### Calculated maximum atomic spin moment, change in volume per atom and distance to the site's neighbours of point defects in crystals that contain aluminium

The values below are calculated, not measured. They give the maximum atomic spin moment, change in volume per atom and distance to the site's neighbours of 11 point defects in crystals that contain aluminium, from PBE runs in the unnamed plane-wave code.

| crystal | crystal structure | defect | max. spin moment of an atom (μB) | change in volume (%) | mean distance to neighbours (Å) |
|---|---|---|---|---|---|
| Al3BN4 | Cmc2_1 | Fe-doped, cell of 48 atoms | 3.3 | 0.34 | 1.9435 |
| AlGaO3 | R32 | 16.7% N | 0.6 | 2.18 | 2.0112 |
| K2Al2Sb2O7 | P-3m1 | Pb-doped, cell of 26 atoms | 0.2 | 1.63 | 2.1201 |
| AlGaIn2O6 | R3 | Hg-doped, cell of 40 atoms | 0.2 | 3.57 | 2.2629 |
| AlGaFeCo | P4mm | Si-doped, cell of 32 atoms | 0.5 | -0.91 | 2.4193 |
| AlNi | R-3m | Fe-doped, +1.6% biaxial strain in the (0001) plane, cell of 32 atoms | 1.9 | 0.20 | 2.6463 |
| Mn2AlAs | P2_1 | 25% Si | 2.3 | -1.62 | 2.6945 |
| Al13Os4 | C2/m | Fe-doped, cell of 34 atoms | 2.4 | -0.46 | 2.7006 |
| KEuAl2Au2 | Cm | 25% Li | 6.8 | 2.23 | 2.7395 |
| Al2S3 | Cc | I-doped, cell of 30 atoms | 0.2 | 4.23 | 2.7559 |
| TiAl2CoPt2 | Amm2 | Nb-doped, cell of 36 atoms | 0.5 | 0.54 | 2.7922 |

For these crystals, the distance to the site's neighbours and the change in volume per atom do not seem to be related. Nb-doped TiAl2CoPt2 has the largest distance to the site's neighbours in the table, 2.7922 Å. Fe-doped Al3BN4 has the smallest, 1.9435 Å.